A table of calculated minimum direct gap and effective electron mass for crystals of space group Pm that contain oxygen

Calculations with mBJ in VASP gave the minimum direct gap and effective electron mass for 11 crystals of space group Pm that contain oxygen, which are tabulated below. The crystal structures had been relaxed with PBEsol before these calculations. The column for mean atomic mass followed from the composition alone and did not depend on the calculations. Whether every crystal considered here can be synthesised was not addressed by these calculations, and some of them are known only in theory.

```
crystal	minimum direct gap (eV)	mean atomic mass (u)	electron mass (mₑ)
Ag2TeH2O	0.911	60	0.3
Ag2H2SeO	1.008	52	0.3
GaIn3O6	3.097	51	0.3
MgZn2CdO4	2.528	41	0.4
CdSnH2O4	2.929	37	0.4
Si2GeSnO8	4.000	31	0.4
CdSiH2O4	4.540	26	0.4
WPbO5	2.230	67	0.5
Al3GaO6	5.117	25	0.5
Al3InO6	3.899	29	0.7
NaTlH2O2	3.287	44	0.7
```

Across the table, the mean atomic mass mostly decreased where the minimum direct gap increased. The comparison of GaIn3O6 with MgZn2CdO4 ran counter to this: a minimum direct gap of 3.097 eV against 2.528 eV came with a mean atomic mass of 51 u against 41 u, so the mean atomic mass of GaIn3O6 was higher. The trend was likewise not followed by NaTlH2O2 relative to CdSnH2O4. The minimum direct gap was 3.287 eV for NaTlH2O2 and 2.929 eV for CdSnH2O4, while the mean atomic mass was 44 u for NaTlH2O2 and 37 u for CdSnH2O4, so a larger minimum direct gap was paired with a mean atomic mass that was higher.